# Table of electron affinity and band gap for films with (100) faces

The table holds calculated electron affinity and band gap. It covers 7 films with (100) faces. The calculations used AM05 in SIESTA. The crystal structures were relaxed beforehand with a different method, r2SCAN.

| crystal | crystal structure | film | electron affinity (eV) | band gap (eV) |
|---|---|---|---|---|
| Si3Sn(100) | C2/m | 6.6 Å, H-capped | 3.5 | 1.17 |
| Al4GaSb5(100) | Imm2 | 8.7 Å | 3.8 | 0.80 |
| BaZn2P2(100) | I4/mmm | 4.0 Å | 2.1 | 1.23 |
| GaIn2Sb3(100) | Imm2 | 6.8 Å | 4.2 | 0.29 |
| Sc3InN4(100) | I4/mmm | 4.5 Å | 2.2 | 1.44 |
| In2CuAsSe2(100) | I-4m2 | 8.4 Å | 4.3 | 0.30 |
| GeSnO4(100) | I-4m2 | 3.9 Å | 5.1 | 2.28 |

Of all entries, GeSnO4(100) has the largest band gap: 2.28 eV. At the other end is GaIn2Sb3(100), with 0.29 eV. No consistent relation between the band gap and the electron affinity appears in this set. Of the crystals listed, 3 contain indium. Mean band gap: 0.68 eV. Mean for the remainder: 1.37 eV.